The table lists the change in volume per atom, distance to the site's neighbours and substitution energy of 7 bromine-doped crystals that contain oxygen. All values were calculated with MACE-MPA-0+D3(BJ) in MACE.

```json
[
  {"crystal": "La2O3", "crystal structure": "P-3m1", "defect": "Br-doped, cell of 45 atoms", "change in volume (%)": 3.0, "mean distance to neighbours (Å)": 2.76, "substitution energy (eV)": 4.4},
  {"crystal": "HgO", "crystal structure": "Pnma", "defect": "Br-doped, cell of 32 atoms", "change in volume (%)": 7.6, "mean distance to neighbours (Å)": 2.70, "substitution energy (eV)": 0.7},
  {"crystal": "MgZnCdO3", "crystal structure": "Cm", "defect": "Br-doped, cell of 24 atoms", "change in volume (%)": 7.0, "mean distance to neighbours (Å)": 2.56, "substitution energy (eV)": 2.5},
  {"crystal": "LiNbO3", "crystal structure": "R3c", "defect": "Br-doped, cell of 40 atoms", "change in volume (%)": 4.2, "mean distance to neighbours (Å)": 2.50, "substitution energy (eV)": 2.9},
  {"crystal": "ZnO", "crystal structure": "zinc blende", "defect": "Br-doped, cell of 32 atoms", "change in volume (%)": 4.0, "mean distance to neighbours (Å)": 2.47, "substitution energy (eV)": 2.2},
  {"crystal": "PtO2", "crystal structure": "CdI2 type", "defect": "Br-doped, cell of 27 atoms", "change in volume (%)": 14.3, "mean distance to neighbours (Å)": 2.44, "substitution energy (eV)": 1.5},
  {"crystal": "BeO", "crystal structure": "P4_2/mnm", "defect": "Br-doped, cell of 64 atoms", "change in volume (%)": 3.1, "mean distance to neighbours (Å)": 2.09, "substitution energy (eV)": 7.6}
]
```

Of all the crystals, Br-doped BeO has the highest substitution energy. It is 7.6 eV. At the other end stands Br-doped HgO, with 0.7 eV. The change in volume per atom and the substitution energy mostly move in opposite ways. A crystal with a larger change in volume per atom usually has a lower substitution energy. The trend fails for Br-doped MgZnCdO3 and Br-doped ZnO. Their change in volume per atom values are 7.0 % and 4.0 %. Their substitution energy values are 2.5 eV and 2.2 eV. The substitution energy of Br-doped MgZnCdO3 is higher, although its change in volume per atom is larger. We treat neutral defects only. Atoms are exchanged with the pure elements, and the energies are given on that basis.